Table of minimum direct gap and electron affinity for films with (100) faces that contain oxygen

This entry gives minimum direct gap and electron affinity for 16 films with (100) faces that contain oxygen. The values come from r2SCAN calculations in VASP. Relaxation of the structures was done earlier, with PBE.

```
crystal        crystal structure                     film  minimum direct gap (eV)  electron affinity (eV)
KClO3(100)                  Pnma                    6.9 Å                    6.188                   0.675
Al2O3(100)                  C2/m                    5.8 Å                    4.935                   2.448
HfO2(100)                 Pca2_1                    5.3 Å                    4.532                   3.074
LiGeBO4(100)                 I-4                   11.4 Å                    4.011                   3.628
AlGaO3(100)                    –  12 Å, Al at the surface                    3.626                   3.542
Si3GeO8(100)                Cmmm                    9.1 Å                    3.539                   4.606
SiGeO4(100)                 Cmmm                   12.3 Å                    3.222                   5.241
RbAlO2(100)               Pna2_1                    8.5 Å                    2.933                   0.347
NbVO5(100)                Pmn2_1                    3.7 Å                    2.708                   4.703
Ga2O3(100)                  C2/m                   18.2 Å                    2.615                   4.790
CaHfTeO2(100)               I4mm                    3.8 Å                    2.015                   2.511
NbGaO4(100)                 Cmmm                   13.1 Å                    1.706                   6.194
Mg5CdO6(100)                C2/m                   13.9 Å                    1.561                   3.017
ZnSnO3(100)                 C2/m                   12.6 Å                    1.147                   5.290
GeSnO4(100)                 Cmmm                   16.3 Å                    0.990                   7.292
TiSiO4(100)                 Cmmm                    9.4 Å                    0.971                   6.879
```

There is a tendency here. Crystals with a larger electron affinity usually have a smaller minimum direct gap. Compare SiGeO4(100) with Mg5CdO6(100). SiGeO4(100) has the larger electron affinity (5.241 eV against 3.017 eV), but its minimum direct gap is larger (3.222 eV against 1.561 eV). HfO2(100) and Mg5CdO6(100) have nearly the same electron affinity, 3.074 eV and 3.017 eV. Their minimum direct gap differs clearly: 4.532 eV for HfO2(100), 1.561 eV for Mg5CdO6(100).